Table 1 lists the net spin moment per atom and density of states near the Fermi level of 16 crystals that contain cobalt, calculated at the rSCAN level with VASP. The crystal structures used here had previously been relaxed with PBEsol. Unlike the other columns, the mean atomic mass is obtained from the formula rather than from the calculations.

| crystal | mean atomic mass (u) | net moment per atom (μB) | DOS within 0.2 eV of the Fermi level (states/eV per atom) |
|---|---|---|---|
| MnFe6CoNi2 (P4mm) | 56.6 | 2.2 | 0.676 |
| Fe6CoNi2Pt (P4mm) | 70.6 | 2.1 | 0.629 |
| Mn3Co3Sn2 (P-4m2) | 72.4 | 1.9 | 0.531 |
| Co2Rh (C2/m) | 73.6 | 1.6 | 0.926 |
| FeCoNi2 (F-43m) | 58.0 | 1.5 | 0.968 |
| Co2NiRu (Cm) | 69.4 | 1.2 | 1.046 |
| Co5Ni2Pt3 (P4/mmm) | 99.7 | 1.2 | 0.976 |
| Co2NiPd (P2_1/m) | 70.7 | 1.2 | 0.769 |
| CoPt (Imm2) | 127.0 | 1.2 | 0.666 |
| Co3Pt2 (P-3m1) | 113.4 | 1.1 | 0.884 |
| TiCo (P4/nmm) | 53.4 | 0.7 | 1.107 |
| InCoNi (P3m1) | 77.5 | 0.6 | 0.658 |
| K3CoF6 (Fm-3m) | 29.0 | 0.4 | 0.758 |
| CoIr3Ru2 (Amm2) | 139.6 | 0.3 | 0.961 |
| AlGaCoPd (P4mm) | 65.5 | 0.2 | 0.311 |
| Hf3Co3SiGe2 (P-62m) | 98.4 | 0.2 | 0.510 |

Comparing the density of states near the Fermi level with the net spin moment per atom across the table reveals no clear trend.